# Crystals of two elements: mean nearest-neighbour distance and density

Here are 19 crystals of two elements with their mean nearest-neighbour distance and density. The values come from PET-MAD-S 1.6 calculations run in UPET 0.3.1.

\begin{tabular}{lrr}
\hline
crystal & mean nearest-neighbour distance (Å) & density (g/cm³) \\
\hline
Al2O3 (R3m) & 1.8661 & 3.7 \\
Si7C (R3m) & 2.1791 & 2.5 \\
Nb3S4 (P6\_3/m) & 2.4873 & 4.9 \\
Cu4Pd (P4\_2/m) & 2.5379 & 9.8 \\
In2F (CdI2 type) & 2.6577 & 6.7 \\
LuAl2 (cubic Laves) & 2.8861 & 6.6 \\
LiMg (R-3m) & 3.0836 & 1.2 \\
YZr2 (R-3m) & 3.2093 & 5.8 \\
BiF3 (Fm-3m) & 2.4715 & 9.5 \\
CdSb2 (Pna2\_1) & 2.8095 & 5.5 \\
VN (P6\_3/mmc) & 2.0596 & 6.3 \\
CdO (zinc blende) & 2.1929 & 6.6 \\
InP (Immm) & 2.7455 & 5.8 \\
Sb2O3 (P-3m1) & 2.2462 & 6.9 \\
Ca3P2 (P-3m1) & 2.8740 & 2.3 \\
PbSe2 (I4/mcm) & 2.6610 & 7.4 \\
ZnPt (P4/mmm) & 2.6568 & 15.3 \\
BeO (P4\_2/mnm) & 1.6156 & 2.9 \\
HfP (NiAs type) & 2.6387 & 9.6 \\
\hline
\end{tabular}

Comparing the density with the mean nearest-neighbour distance across the table, there is no clear pattern. YZr2 has the largest mean nearest-neighbour distance in the table (3.2093 Å), and BeO has the smallest mean nearest-neighbour distance (1.6156 Å).